**A table of point defects in crystals that contain fluorine and their substitution energy and change in volume per atom**

We calculated the substitution energy and change in volume per atom for 13 point defects in crystals that contain fluorine with PET-OMat-S in UPET, and the results are listed below.

| crystal | crystal structure | defect | substitution energy (eV) | change in volume (%) |
|---|---|---|---|---|
| BePdF6 | R-3 | Cu-doped, cell of 32 atoms | 1.1 | -0.28 |
| ZnSnF6 | Pm | Pb-doped, cell of 32 atoms | 2.6 | 1.98 |
| BaF2 | fluorite | K-doped, cell of 24 atoms | 6.2 | 0.68 |
| MgF2 | rutile | Sb-doped, +1.5% biaxial strain in the (001) plane, cell of 24 atoms | 7.1 | 5.34 |
| Cd2HgF6 | P-3m1 | Cu-doped, cell of 36 atoms | 2.7 | 0.17 |
| KMgF3 | cubic perovskite | Cu-doped, cell of 35 atoms | 6.3 | 0.79 |
| KAlF4 | I-4m2 | Pb-doped, cell of 48 atoms | 3.3 | 0.33 |
| BeF2 | P6_222 | Sb-doped, cell of 27 atoms | 5.3 | 4.14 |
| Ba3In2O5F2 | I4/mmm | Cd-doped, cell of 24 atoms | 2.5 | 1.05 |
| SrCaF4 | P4/mmm | Bi-doped, cell of 24 atoms | 6.9 | 4.14 |
| Sr3AlO4F | I4/mcm | La-doped, cell of 36 atoms | -0.2 | 2.12 |
| PaNa3F8 | I4/mmm | Ba-doped, cell of 24 atoms | -1.5 | 9.87 |
| Sr3CdF8 | Pm-3m | Hg-doped, cell of 48 atoms | 2.3 | 0.58 |

Knowing the substitution energy of a crystal here does not tell you much about its change in volume per atom. The largest change in volume per atom belongs to Ba-doped PaNa3F8 (9.87 %), and the smallest to Cu-doped BePdF6 (-0.28 %).

A quick note on the defects: they are neutral, and the energies refer to atoms exchanged with the pure elements.